The following table summarises calculated band gaps for 12 crystals that contain tantalum, obtained with DD-RSH-CAM in VASP. Before these calculations, the structures were relaxed with a different method, r2SCAN. The column for the mean atomic mass requires no calculation, as its values are determined by the chemical formula alone.

| crystal | structure | mean atomic mass (u) | band gap (eV) |
|---|---|---|---|
| Ba3Ta2O8 | R-3m | 69 | 7.680 |
| MgTa2O6 | C2/m | 54 | 7.329 |
| Sc2TaNbO8 | P2 | 41 | 6.317 |
| Y2TaNbO8 | P2 | 48 | 6.257 |
| TaNbIn2O8 | P2 | 53 | 5.942 |
| TaNbAl2O8 | P2 | 38 | 5.939 |
| Ta3NbO10 | P1 | 57 | 5.166 |
| MgTaVO6 | Cm | 39 | 5.083 |
| LiTaO3 | cubic perovskite | 47 | 4.754 |
| KLiTa2O6 | Fm-3m | 50 | 4.587 |
| KTaO3 | cubic perovskite | 54 | 4.453 |
| Li2TaBiO6 | R3 | 50 | 3.759 |

Among all entries, the largest band gap is found for Ba3Ta2O8 and the smallest band gap for Li2TaBiO6, with values of 7.680 eV and 3.759 eV respectively. The mean atomic mass and the band gap do not appear to be related in any consistent way for these crystals. For the 3 crystals that contain lithium, the band gap averages 4.367 eV. The remaining entries average 6.018 eV.